Results for crystals of space group C2/c that contain oxygen: density and volume per atom

The following table summarises density and volume per atom for 11 crystals of space group C2/c that contain oxygen. The values were computed in SevenNet 0.13.0 at the SevenNet-0 level. Unlike the other values, the mean atomic mass was not calculated but taken from the formula.

```
crystal    density (g/cm³)  mean atomic mass (u)  volume per atom (Å³)
CO2                   3.07                 14.67                   7.9
NiH2SO5               3.24                 19.20                   9.8
CaTiSiO5              3.42                 24.50                  11.9
CdSi2SnO6             4.79                 38.33                  13.3
HfMo2O8               5.60                 45.31                  13.4
Ge2SnO6               4.81                 40.00                  13.8
SiO2                  2.11                 20.03                  15.8
Ba2TeO5               6.01                 60.28                  16.7
GeO2                  3.47                 34.88                  16.7
SnO2                  5.00                 50.24                  16.7
RbBiO2                5.88                 81.61                  23.0
```

A larger volume per atom mostly goes with a higher mean atomic mass. An exception is seen for SiO2 and CdSi2SnO6: SiO2 has the larger volume per atom of the two (15.8 Å³ against 13.3 Å³), yet its mean atomic mass is lower (20.03 u against 38.33 u).